## Results for density of states near the Fermi level and volume per atom of crystals of space group P4/mmm

The table below lists the density of states near the Fermi level and volume per atom of 12 crystals of space group P4/mmm. All values were calculated with PBE using the unnamed code.

| crystal | DOS within 0.2 eV of the Fermi level (states/eV per atom) | volume per atom (Å³) |
|---|---|---|
| NaSc2AgTe2Se2 | 0.263 | 24.281 |
| HfRuPb2O6 | 0.302 | 13.597 |
| RuSnPb2O6 | 0.341 | 13.351 |
| Mn2HgSi | 0.666 | 14.248 |
| Ti2CuPt | 1.269 | 15.283 |
| LaZnPt2 | 0.404 | 19.636 |
| VCu2Ge | 0.557 | 13.094 |
| TiAlCo2 | 0.515 | 12.428 |
| MgCuPb2O4 | 0.130 | 16.750 |
| Ba2TiTaO6 | 0.244 | 13.556 |
| Ru2SiGe | 0.171 | 13.339 |
| Ta2MnFe | 0.652 | 14.348 |

The volume per atom ranges from 12.428 Å³ for TiAlCo2 to 24.281 Å³ for NaSc2AgTe2Se2. Within this set of crystals, the density of states near the Fermi level shows no evident dependence on the volume per atom.